**Crystals that contain phosphorus: band gap, effective electron mass and effective hole mass**

For 8 crystals that contain phosphorus we tabulate the band gap, effective electron mass and effective hole mass. These are computed results, obtained with PW91 using GPAW 26.7.0. Structural relaxation was carried out earlier with PBE and not repeated for these calculations. Unlike the other columns, the mean atomic mass is fixed by the formula and was not computed. Band gaps calculated with PW91 are usually smaller than measured ones.

| crystal | structure | band gap (eV) | electron mass (mₑ) | mean atomic mass (u) | hole mass (mₑ) |
|---|---|---|---|---|---|
| Al3GaIn4As2P6 | Pm | 0.4 | 0.07 | 59.1 | 0.15 |
| Ga5AsP4 | Imm2 | 1.2 | 0.08 | 54.7 | 0.19 |
| K2Pb2SbP | P3m1 | 0.3 | 0.27 | 107.6 | 0.24 |
| Ga2BP3 | Pm | 0.8 | 0.31 | 40.5 | 0.24 |
| Al6AsP5 | P3m1 | 1.6 | 0.35 | 32.6 | 0.39 |
| AlGaBP3 | Pm | 0.9 | 0.48 | 33.4 | 0.28 |
| AlGa3B2P6 | Pm | 0.9 | 0.49 | 37.0 | 0.25 |
| Li2TaPO6 | R3 | 3.6 | 1.23 | 32.2 | 2.64 |

The effective hole mass ranges from 0.15 mₑ for Al3GaIn4As2P6 up to 2.64 mₑ for Li2TaPO6. There is a tendency, rather than a strict rule, for a larger effective hole mass to accompany a larger effective electron mass. Compare Al6AsP5 with AlGa3B2P6. The effective hole mass is 0.39 mₑ for Al6AsP5 and 0.25 mₑ for AlGa3B2P6, so Al6AsP5 has the larger effective hole mass, but its effective electron mass is smaller: 0.35 mₑ against 0.49 mₑ. The 5 crystals that contain gallium have a mean effective hole mass of 0.22 mₑ, the others a mean of 1.09 mₑ.